## A comparison of Fermi velocity and mean nearest-neighbour distance among crystals of two elements

The table below lists the Fermi velocity and mean nearest-neighbour distance of 11 crystals of two elements, calculated with LDA in VASP.

| crystal | structure | mean Fermi velocity (×10⁵ m/s) | mean nearest-neighbour distance (Å) |
|---|---|---|---|
| InBi | R-3m | 12.31 | 3.3735 |
| SmBi | rock salt | 0.72 | 3.1792 |
| TbAs | rock salt | 0.36 | 2.8468 |
| TiPt | Pmma | 3.42 | 2.7079 |
| ScSe | rock salt | 6.80 | 2.6750 |
| CoMo3 | Cmmm | 4.36 | 2.5014 |
| ZnFe3 | Cu3Au type | 2.68 | 2.4859 |
| MnNi | CsCl type | 2.87 | 2.4488 |
| Ca2O | R-3m | 2.40 | 2.3995 |
| NiSe | P4_2/mmc | 2.24 | 2.2757 |
| Si3C | P3m1 | 5.61 | 2.0105 |

Knowing the Fermi velocity of a crystal in this set tells us little about its mean nearest-neighbour distance. The highest Fermi velocity in the table, 12.31 ×10⁵ m/s, is found for InBi. At the other end, TbAs has the lowest Fermi velocity, 0.36 ×10⁵ m/s.